Scope: 7 yttrium vacancies. Quantities: outward shift of the neighbours and maximum shift of a host atom. Method: SevenNet-l3i5+D3(BJ), run in SevenNet 0.13.0.

| crystal | crystal structure | defect | mean outward shift of neighbours (Å) | max. shift of a host atom (Å) |
|---|---|---|---|---|
| Y2Si2O7 | C2/m | Y vacancy, cell of 32 atoms | 0.29 | 0.50 |
| La2LuY3O9 | P3m1 | Y vacancy (site 3 of 3), cell of 44 atoms | 0.26 | 0.80 |
| Y2O3 | Ia-3 | Y vacancy (site 1 of 2), cell of 39 atoms | 0.24 | 0.31 |
| LaYAl2O6 | R32 | Y vacancy, cell of 39 atoms | 0.22 | 0.22 |
| YN | rock salt | Y vacancy, cell of 31 atoms | 0.13 | 0.13 |
| Y3Sc4InN8 | Pmmm | Y vacancy (site 2 of 3), cell of 31 atoms | 0.08 | 0.11 |
| YGaSe3 | P3m1 | Y vacancy, cell of 34 atoms | -0.22 | 0.28 |

- Sorting by maximum shift of a host atom shows a tendency: a larger maximum shift of a host atom is usually paired with a larger outward shift of the neighbours.
- Compare the Y vacancy in YGaSe3 and the Y vacancy in YN. The maximum shift of a host atom is 0.28 Å for the Y vacancy in YGaSe3 and 0.13 Å for the Y vacancy in YN, and the outward shift of the neighbours is -0.22 Å for the Y vacancy in YGaSe3 and 0.13 Å for the Y vacancy in YN. The crystal with the larger maximum shift of a host atom thus has the smaller outward shift of the neighbours, against the tendency.
- The outward shift of the neighbours ranges from -0.22 Å for the Y vacancy in YGaSe3 to 0.29 Å for the Y vacancy in Y2Si2O7.